**Crystals that contain cobalt: mean nearest-neighbour distance and elastic constant C44**

Listed in this table are 18 crystals that contain cobalt, together with their mean nearest-neighbour distance and elastic constant C44. All values were calculated with PBEsol using the unnamed plane-wave code.

\begin{tabular}{lrrr}
\hline
crystal & structure & mean nearest-neighbour distance (Å) & C44 (GPa) \\
\hline
TiCo6AgC2 & P4/mmm & 2.0090 & 77 \\
TiCdCo6C2 & P4/mmm & 2.0132 & 88 \\
LiAlCo4Se8 & F-43m & 2.3652 & 45 \\
AlCoCu2 & P4mm & 2.4242 & 124 \\
Al4GaCo5 & P4/mmm & 2.4455 & 147 \\
TiCoCu2 & P4mm & 2.4494 & 69 \\
CoMo2 & I4/mcm & 2.4649 & 135 \\
NbCo2 & cubic Laves & 2.4847 & 149 \\
NbAlCoCu & P4mm & 2.4986 & 130 \\
HfCo2 & cubic Laves & 2.5314 & 119 \\
TiCo3Rh3Mo & P4mm & 2.5372 & 193 \\
ZrTiCo2Sb2 & P-4m2 & 2.5580 & 70 \\
MnCo2Sb & Heusler & 2.5677 & 110 \\
Co2AgMo & P4/mmm & 2.5720 & 102 \\
Co2NiSn & P4/mmm & 2.5896 & 120 \\
Ta3Co2Cu & P4/mmm & 2.6484 & 106 \\
CoCuSn4 & P4/mmm & 2.6829 & 33 \\
CoNiSn2 & P4/mmm & 2.6959 & 20 \\
\hline
\end{tabular}

The values of mean nearest-neighbour distance lie between 2.0090 Å, found for TiCo6AgC2, and 2.6959 Å, found for CoNiSn2. Within this set of crystals, the mean nearest-neighbour distance shows no evident dependence on the elastic constant C44.